Worked example: electron affinity and band gap for films that contain aluminium

This exercise uses calculated data for 10 films that contain aluminium. The table gives electron affinity and band gap, obtained with PBE+D3(BJ) in GPAW. The crystal structures were relaxed beforehand with PBE.

| crystal | crystal structure | film | electron affinity (eV) | band gap (eV) |
|---|---|---|---|---|
| AlInO3(001) | C2/m | 5.9 Å | 5.5 | 0.981 |
| AlB2AsP2(11-20) | P3m1 | 8.7 Å | 4.6 | 0.519 |
| AlGaAsN(11-20) | P3m1 | 7.2 Å | 4.5 | 0.502 |
| Al5B5Sb2N8(11-20) | – | 7 Å, Sb at the surface | 3.9 | 1.073 |
| AlGaO3(100) | C2/m | 17.7 Å | 3.8 | 3.025 |
| Al2PN(11-20) | P3m1 | 7.0 Å | 3.8 | 1.532 |
| AlGaSbAs(11-20) | P3m1 | 10.6 Å | 3.8 | 0.982 |
| GaAlP2(11-20) | R3m | 3.9 Å | 3.7 | 2.105 |
| Al2O3(100) | C2/m | 5.8 Å | 2.8 | 4.215 |
| AlBN2(11-20) | – | 7 Å, N at the surface | 2.5 | 2.459 |

The band gap and the electron affinity are roughly opposed here. A larger band gap generally comes with a smaller electron affinity. An example against the trend is AlInO3(001) compared with AlGaAsN(11-20). With 0.981 eV against 0.502 eV, AlInO3(001) has the larger band gap. Its electron affinity, however, is larger: 5.5 eV against 4.5 eV.